### Crystals with the half-Heusler structure: lattice parameter a and maximum zone-centre phonon frequency without LO shift

The lattice parameter a and maximum zone-centre phonon frequency without LO shift of 6 crystals with the half-Heusler structure were calculated with PET-MAD-S 1.6 in UPET, and the results are collected in the following table.

\begin{tabular}{lrr}
\hline
crystal & a (Å) & max. phonon at Γ, no LO shift (cm⁻¹) \\
\hline
AlCuRu & 5.6257 & 286.9 \\
NaAgO & 5.6028 & 244.4 \\
MgAuSn & 6.4427 & 212.8 \\
MgAuSb & 6.4829 & 193.2 \\
ScInGe & 6.6278 & 169.6 \\
ScInSn & 6.8102 & 167.7 \\
\hline
\end{tabular}

- Lattice parameter a and maximum zone-centre phonon frequency without LO shift are negatively correlated in this set: crystals whose lattice parameter a is larger mostly have a lower maximum zone-centre phonon frequency without LO shift.
- The trend does not hold for AlCuRu and NaAgO. Although the lattice parameter a of AlCuRu, 5.6257 Å, is larger than that of NaAgO, 5.6028 Å, the maximum zone-centre phonon frequency without LO shift of AlCuRu (286.9 cm⁻¹) is higher than that of NaAgO (244.4 cm⁻¹).
- The maximum zone-centre phonon frequency without LO shift ranges from 167.7 cm⁻¹ for ScInSn to 286.9 cm⁻¹ for AlCuRu.